Calculated Debye temperature, degree of spin polarisation near the Fermi level and maximum atomic spin moment of crystals that contain manganese

For 12 crystals that contain manganese, the Debye temperature, degree of spin polarisation near the Fermi level and maximum atomic spin moment were calculated with r2SCAN, using the unnamed plane-wave code. The table collects the results.

| crystal | structure | elastic Debye temperature (K) | degree of spin polarisation (%) | max. spin moment of an atom (μB) |
|---|---|---|---|---|
| Mn2ZnO6 | P-31m | 538 | 100.00 | 2.4 |
| Mn4GeTe5 | R-3m | 259 | 89.45 | 4.7 |
| Mn4Co3Pt | P4/mmm | 462 | 82.47 | 3.6 |
| MnCoIrGe | F-43m | 364 | 82.32 | 3.5 |
| Mn4Co3Pd | P4/mmm | 481 | 72.73 | 3.7 |
| MnCo5Pt2 | I4/mmm | 399 | 46.68 | 3.7 |
| MnFePd6 | Fm-3m | 340 | 42.89 | 4.2 |
| MnPdSb | half-Heusler | 241 | 35.66 | 4.2 |
| Mn3CdGe2 | P6/mmm | 325 | 34.01 | 3.3 |
| MnAu | CsCl type | 214 | 32.45 | 4.2 |
| MnInNiRh | Pmmm | 346 | 16.41 | 4.1 |
| MnB | I4_1/amd | 894 | 3.33 | 2.3 |

In general, the Debye temperature is lower where the maximum atomic spin moment is larger, though not in every case. Compare Mn4Co3Pd with Mn3CdGe2: a larger maximum atomic spin moment for Mn4Co3Pd (3.7 μB against 3.3 μB) comes with a higher Debye temperature (481 K against 325 K). Of all entries, MnB shows the highest Debye temperature and MnAu the lowest Debye temperature.